### Calculated mean nearest-neighbour distance and formation energy of crystals of two elements

The table below lists the mean nearest-neighbour distance and formation energy of 13 crystals of two elements, all calculated with PET-OMat-S in UPET.

| crystal | structure | mean nearest-neighbour distance (Å) | formation energy (eV/atom) |
|---|---|---|---|
| Mo2N | R-3m | 2.15 | -0.2872 |
| CoAs | Pnma | 2.31 | -0.2892 |
| Al3Co2 | P-3m1 | 2.43 | -0.4456 |
| Fe3Co5 | Amm2 | 2.47 | 0.0473 |
| NiIr | Pmmn | 2.52 | -0.0066 |
| CoMo | P4/mmm | 2.53 | 0.1513 |
| CoPd | WC type | 2.63 | 0.0952 |
| Cu3Au7 | C2 | 2.72 | 0.0018 |
| Zr3Ga2 | P4/mbm | 2.73 | -0.5473 |
| MgTi2 | P6_3/mmc | 2.77 | 0.2460 |
| Ag2Au | C2/c | 2.92 | -0.0643 |
| ThPd | Pnma | 3.01 | -0.7631 |
| InTe | NiAs type | 3.16 | -0.2848 |

Of all the crystals here, InTe has the largest mean nearest-neighbour distance (3.16 Å) and Mo2N the smallest (2.15 Å). Sorting the crystals by formation energy does not bring any clear order to their mean nearest-neighbour distances.